Films that contain germanium: computed surface energy and mean nearest-neighbour distance

This memo covers 17 films that contain germanium. For each one the table gives surface energy and mean nearest-neighbour distance, as calculated with MACE-MPA-0 in MACE 0.3.16.

| crystal | crystal structure | film | surface energy (J/m²) | mean nearest-neighbour distance (Å) |
|---|---|---|---|---|
| Ti3NiPt2Ge3(100) | I-4m2 | 6.2 Å | 1.639 | 2.47 |
| Cu2GeSe3(010) | Cc | 11.7 Å | 0.374 | 2.40 |
| LaPt2SiGe(100) | P4/nmm | 6.5 Å | 1.046 | 2.60 |
| Co2SiGe(100) | P2_1 | 8.9 Å | 1.427 | 2.33 |
| HfGe2(001) | Cmcm | 9.4 Å | 1.373 | 2.66 |
| MoGe2(100) | Pnma | 9.5 Å | 1.514 | 2.62 |
| W3Si4Ge2(100) | C2/m | 5.9 Å | 1.946 | 2.47 |
| Al2Ga2GeO8(001) | C2/m | 7.6 Å | 1.024 | 1.83 |
| WMoSi2Ge2(010) | Amm2 | 9.3 Å | 1.581 | 2.58 |
| Ni4SiGe(100) | Pmn2_1 | 5.6 Å | 1.868 | 2.33 |
| SiGe2Pb(100) | Pmn2_1 | 6.3 Å | 0.511 | 2.50 |
| RuGe(001) | P2_13 | 9.7 Å | 1.633 | 2.51 |
| NiPd2RuGe2(001) | P-4m2 | 6.4 Å | 1.141 | 2.57 |
| Ge2SiN4(010) | P2_1/m | 4.6 Å | 1.971 | 1.74 |
| GeSnO4(100) | Cmmm | 13.1 Å | 0.951 | 1.93 |
| Si3GeC2(100) | Imm2 | 8.1 Å | 1.301 | 1.97 |
| YNi2Ge2(100) | I4/mmm | 4.1 Å | 1.334 | 2.44 |

Knowing the mean nearest-neighbour distance of a crystal here tells you little about its surface energy. For mean nearest-neighbour distance, the range runs from 1.74 Å for Ge2SiN4(010) up to 2.66 Å for HfGe2(001).